**Films that contain iodine: mean nearest-neighbour distance and band gap**

Calculated values of mean nearest-neighbour distance and band gap are reported here for 7 films that contain iodine. All calculations used LDA as implemented in CP2K 2026.2.

| crystal | crystal structure | film | mean nearest-neighbour distance (Å) | band gap (eV) |
|---|---|---|---|---|
| CsI(001) | – | 8 Å, Cs at the surface | 3.671 | 3.87 |
| RbI(001) | – | 8 Å, Rb at the surface | 3.493 | 3.63 |
| KI(001) | – | 8 Å, K at the surface | 3.307 | 3.58 |
| TlI(001) | – | 8 Å, Tl at the surface | 3.100 | 2.88 |
| Ca2IN(11-20) | R-3m | 7.5 Å | 2.485 | 1.37 |
| In2IBr(010) | Amm2 | 9.3 Å | 3.011 | 1.31 |
| La2Ni2I(11-20) | P-6m2 | 4.1 Å | 2.628 | 0.00 |

- CsI(001) has the largest band gap, at 3.87 eV. La2Ni2I(11-20) has the smallest, at 0.00 eV.
- Where the mean nearest-neighbour distance is larger, the band gap is usually larger too.
- In2IBr(010) and Ca2IN(11-20) do not follow this tendency. In2IBr(010) has the larger mean nearest-neighbour distance (3.011 Å against 2.485 Å), but its band gap is smaller (1.31 eV against 1.37 eV).